Listed below are 8 crystals of three elements with their band gaps, as obtained from vdW-DF3-opt2 calculations in Quantum ESPRESSO. Lattice parameters and atomic positions come from an earlier relaxation with r2SCAN. The mean atomic mass follows directly from the formula of each crystal and is not a result of the calculations.

```
crystal            band gap (eV)  mean atomic mass (u)
CdHgAs4 (F222)              0.00                   102
Na3SbO4 (P-43n)             2.37                    32
Sc5GaN6 (C2/m)              0.45                    32
K3SbO4 (P-43n)              2.66                    38
BaAu2Sn2 (P4/nmm)           0.00                   154
CdHg3As8 (C222)             0.00                   109
Li3SbO4 (P-43n)             2.47                    26
Au3SbO4 (P-43n)             0.00                    97
```

Crystals with a larger band gap tend to have a lower mean atomic mass. The tendency does not hold in every case. Compare K3SbO4 and Na3SbO4: the former has the larger band gap (2.66 eV against 2.37 eV), but its mean atomic mass is higher (38 u against 32 u). The series Li3SbO4 2.47 eV, Na3SbO4 2.37 eV, K3SbO4 2.66 eV shows no steady trend of band gap with the varied element. For the 4 entries that contain oxygen, the mean band gap is 1.88 eV, compared with 0.11 eV for all other entries.